## Maximum shift of a host atom and outward shift of the neighbours of point defects in crystals that contain selenium

Using VASP with r2SCAN, we computed the maximum shift of a host atom and outward shift of the neighbours of 10 point defects in crystals that contain selenium. The results are listed in the table.

\begin{tabular}{lrrrr}
\hline
crystal & crystal structure & defect & max. shift of a host atom (Å) & mean outward shift of neighbours (Å) \\
\hline
Cd4Se3S & P3m1 & S vacancy, cell of 31 atoms & 0.779 & -0.20 \\
BaAg2SnSe4 & I222 & Ag-on-Sn antisite, cell of 32 atoms & 0.181 & 0.04 \\
Zn6TeSe3S2 & Pm & S vacancy (site 2 of 2), cell of 23 atoms & 0.690 & -0.05 \\
Zn2SeS & R3m & Se-on-S antisite (site 2 of 2), cell of 32 atoms & 0.104 & 0.08 \\
Sr4Se3S & Pm-3m & S vacancy, cell of 31 atoms & 0.045 & 0.04 \\
SnSeS & C2 & Se-on-S antisite (site 1 of 2), cell of 24 atoms & 0.025 & 0.02 \\
Cr4Se3S3 & R3 & Cr vacancy (site 2 of 4), cell of 29 atoms & 0.188 & 0.00 \\
Be4CdSe2S3 & R3m & Be vacancy (site 2 of 4), cell of 29 atoms & 0.083 & 0.07 \\
MgHgTeSe & R3m & Mg-on-Te antisite, cell of 28 atoms & 1.725 & -0.19 \\
MgSn2Pb3Se6 & P3m1 & Se vacancy (site 5 of 6), cell of 35 atoms & 0.246 & -0.12 \\
\hline
\end{tabular}

The largest maximum shift of a host atom in the table was found for the Mg-on-Te antisite in MgHgTeSe, at 1.725 Å, while the smallest maximum shift of a host atom was that of the Se-on-S antisite in SnSeS, at 0.025 Å. When the crystals were compared, those with a larger maximum shift of a host atom mostly had a smaller outward shift of the neighbours. The Se-on-S antisite in Zn2SeS and the Se-on-S antisite in SnSeS went against this. With 0.104 Å, the Se-on-S antisite in Zn2SeS had a larger maximum shift of a host atom than the Se-on-S antisite in SnSeS, which had 0.025 Å. Even so, the outward shift of the neighbours of the Se-on-S antisite in Zn2SeS, 0.08 Å, was larger than that of the Se-on-S antisite in SnSeS, 0.02 Å.